For 10 crystals that contain nitrogen we calculated the mean nearest-neighbour distances with PBE, running VASP 6.6.1, and the results are summarised below. Note on the columns: the mean atomic mass is taken from the formula, not calculated.

```
crystal	structure	mean atomic mass (u)	mean nearest-neighbour distance (Å)
TlSn3N	Pm-3m	115	2.6567
In5P4N	R3m	71	2.4586
Zr3HfW2N6	P-3m1	75	2.2479
Ta2Nb3N5	Amm2	71	2.2279
HfWN	Cmmm	125	2.1063
NbCrCN	P3m1	43	2.1036
RuW3N4	P3m1	89	2.0075
TaCrN2	P3m1	65	1.9303
B4PN3	Pm-3m	15	1.9123
B2SbN	P-4m2	39	1.8782
```

Crystals with a larger mean nearest-neighbour distance tend to have a higher mean atomic mass as well. One exception is In5P4N, whose mean nearest-neighbour distance of 2.4586 Å is larger than the 2.1063 Å of HfWN, whilst its mean atomic mass, 71 u, is lower than 125 u. The mean nearest-neighbour distance ranges from 1.8782 Å for B2SbN to 2.6567 Å for TlSn3N. For TaCrN2 and B4PN3 the mean nearest-neighbour distance is almost equal (1.9303 Å, 1.9123 Å), whereas the mean atomic mass is 65 u for one and 15 u for the other.